The table below collects the band gap and volume per atom for 8 crystals of space group P-4m2, computed with PBEsol in the unnamed plane-wave code. One column doesn't come from the calculations at all. The mean atomic mass follows directly from each formula.

```
crystal    band gap (eV)  mean atomic mass (u)  volume per atom (Å³)
Au8Ge3Pb            0.00                   167                 19.63
SiGe2Pb             0.00                    95                 25.89
TaNbC2              0.00                    74                 13.79
AlGa7As8            0.58                    70                 22.68
Sc2Al3Pd3           0.00                    61                 16.13
GeSnC2              1.23                    54                 13.84
AlGa7P8             1.40                    48                 20.16
AlGa7N8             1.91                    39                 11.26
```

As a rough rule in this table, a larger band gap goes along with a lower mean atomic mass, with some exceptions. One exception is AlGa7As8 against Sc2Al3Pd3: AlGa7As8 has the larger band gap (0.58 eV against 0.00 eV), yet its mean atomic mass is higher, 70 u against 61 u. Look at this series, where one element moves down its group and nothing else changes: AlGa7N8 1.91 eV, AlGa7P8 1.40 eV, AlGa7As8 0.58 eV. The band gap goes down every time. If we take just the 3 crystals that contain gallium, their band gap averages 1.30 eV, against 0.25 eV for the other crystals.